**Crystals that contain zinc and their computed effective electron mass and minimum direct gap**

We calculated effective electron mass and minimum direct gap for 10 crystals that contain zinc. The method was PBE+D3(BJ), and the program was SIESTA 5.4.2. The mean atomic mass comes directly from the formula, not from the calculations.

| crystal | structure | mean atomic mass (u) | electron mass (mₑ) | minimum direct gap (eV) |
|---|---|---|---|---|
| ZnSiN2 | Pna2_1 | 30 | 0.34 | 3.9 |
| ZnPbI4 | P3m1 | 130 | 0.45 | 2.2 |
| CaZn6CdS8 | P-42m | 50 | 0.18 | 2.1 |
| MgZn3Se2S2 | P3m1 | 55 | 0.16 | 1.9 |
| Zn4SeS3 | P3m1 | 55 | 0.17 | 1.9 |
| Zn2SeS | P3m1 | 60 | 0.15 | 1.7 |
| Zn7Se6S | Imm2 | 69 | 0.11 | 1.5 |
| ZnSnO3 | R3c | 46 | 0.18 | 1.0 |
| Zn2Cd2SeS3 | P3m1 | 66 | 0.14 | 0.9 |
| Zn3CdO4 | P-43m | 47 | 0.09 | 0.5 |

The minimum direct gap and the effective electron mass tend to rise together. The tendency does not hold for MgZn3Se2S2 and ZnSnO3. MgZn3Se2S2 has a larger minimum direct gap (1.9 eV vs. 1.0 eV). Its effective electron mass is nonetheless smaller (0.16 mₑ vs. 0.18 mₑ). For the 6 crystals that contain sulfur, the mean effective electron mass is 0.15 mₑ. For the rest it is 0.27 mₑ. Of all entries, ZnPbI4 has the largest effective electron mass (0.45 mₑ). Zn3CdO4 has the smallest (0.09 mₑ).